Calculated electron affinity, band gap and ionisation energy for films that contain tellurium

Here are 10 films that contain tellurium. For each I give the electron affinity, band gap and ionisation energy as I calculated them at the LAK level with VASP 6.6.1. The structures themselves come from an earlier relaxation with PBE.

| crystal | crystal structure | film | electron affinity (eV) | band gap (eV) | ionisation energy (eV) |
|---|---|---|---|---|---|
| MgTe2(111) | Pa-3 | 12.3 Å | 4.798 | 1.00 | 5.8 |
| HfSiTe4(110) | Cmc2_1 | 11.4 Å | 4.146 | 0.67 | 4.8 |
| CdHgTeS(11-20) | – | 8 Å, Te at the surface | 3.945 | 1.05 | 5.0 |
| Pb3TeSe2(100) | Immm | 8.9 Å | 3.596 | 1.07 | 4.7 |
| YTeF(100) | P4/nmm | 12.2 Å | 3.472 | 1.34 | 4.8 |
| MgCdTe2(11-20) | R3m | 7.0 Å | 3.390 | 2.31 | 5.7 |
| CdPbTeSe(11-20) | R3m | 8.7 Å | 3.245 | 2.09 | 5.3 |
| Mg3Te2Se(10-10) | – | 12 Å, Se at the surface | 3.007 | 3.14 | 6.1 |
| Mg3Te2S(10-10) | – | 12 Å, S at the surface | 2.898 | 3.10 | 6.0 |
| SrTe(110) | rock salt | 11.9 Å | 2.467 | 1.79 | 4.3 |

I get the largest band gap for Mg3Te2Se(10-10) (3.14 eV) and the smallest band gap for HfSiTe4(110) (0.67 eV). Where the electron affinity is larger, the band gap is mostly smaller. One case that goes against this is MgCdTe2(11-20) and SrTe(110): MgCdTe2(11-20) has the larger electron affinity of the two (3.390 eV against 2.467 eV), yet its band gap of 2.31 eV is larger than the 1.79 eV of SrTe(110). For the 4 crystals that contain magnesium I get a mean band gap of 2.39 eV, against 1.33 eV for all the others.